## Crystals that contain carbon: elastic constant C44 and longitudinal speed of sound

Here the elastic constant C44 and longitudinal speed of sound of 14 crystals that contain carbon are shown. Each value was calculated in the unnamed plane-wave code, with r2SCAN as the method.

```
crystal,structure,C44 (GPa),longitudinal speed of sound (km/s)
SiPbC2,P3m1,78,6.013
TaVWC2,R3m,161,6.290
NbW2C3,P-6m2,202,7.135
WC,WC type,316,7.156
HfTiC2,I4_1/amd,180,7.372
Nb2Si2C3,I4/mmm,71,7.616
TaVC2,P4/mmm,193,7.767
TiC,zinc blende,68,7.881
TiNb2CN2,P-6m2,106,8.439
NbMoCN,P3m1,256,8.443
NbAlC2,P-6m2,78,8.534
TiNb2C3,P-3m1,222,9.148
TiMoC2,P4/mmm,195,9.406
CO2,I-42d,184,10.317
```

The elastic constant C44 ranges from 68 GPa for TiC to 316 GPa for WC. No clear relation between elastic constant C44 and longitudinal speed of sound can be seen in this table. If only the 3 crystals that contain tungsten are considered, a mean elastic constant C44 of 226 GPa is obtained, compared with 148 GPa for the remaining crystals.